Here we collect the volume per atom and density of 14 crystals of space group C2/m. The values come from calculations with PET-MAD-S 1.6+D3(BJ), run in UPET.

| crystal | volume per atom (Å³) | density (g/cm³) |
|---|---|---|
| W2TeSe3 | 21.93 | 9.240 |
| Bi4Te4SeS | 31.95 | 7.573 |
| Bi2Sb2Te3Se3 | 30.81 | 6.905 |
| ScInN2 | 11.79 | 6.611 |
| CdHgI4 | 36.05 | 6.299 |
| As2Te3 | 28.33 | 6.244 |
| Sb2Te2Se | 30.82 | 6.224 |
| Sr2ZnTeO6 | 12.49 | 6.169 |
| Y6AlInN8 | 13.43 | 6.083 |
| In2Ge2O7 | 12.87 | 5.712 |
| GeSnSe2S2 | 23.23 | 4.926 |
| ScAlN2 | 9.71 | 4.273 |
| Al4GeO8 | 9.81 | 4.016 |
| TiO2 | 11.78 | 3.751 |

In most cases, a larger volume per atom comes with a higher density. An exception is GeSnSe2S2. Its volume per atom of 23.23 Å³ is larger than the 11.79 Å³ of ScInN2. Its density of 4.926 g/cm³ is lower than the 6.611 g/cm³ of ScInN2. This is not the only exception. For CdHgI4 and W2TeSe3, the volume per atom is 36.05 Å³ and 21.93 Å³, so CdHgI4 has the larger volume per atom. The density is 6.299 g/cm³ for CdHgI4 and 9.240 g/cm³ for W2TeSe3, so the density of CdHgI4 is lower. Density is set by the mean atomic mass and the volume per atom. Their ratio, in u per Å³, times 1.6605 is the density in g/cm³. Compare ScInN2 and TiO2. Their volume per atom is almost equal, at 11.79 Å³ and 11.78 Å³. Their density differs, at 6.611 g/cm³ and 3.751 g/cm³. Of all crystals here, CdHgI4 has the largest volume per atom, with 36.05 Å³. At the other end is ScAlN2, with 9.71 Å³.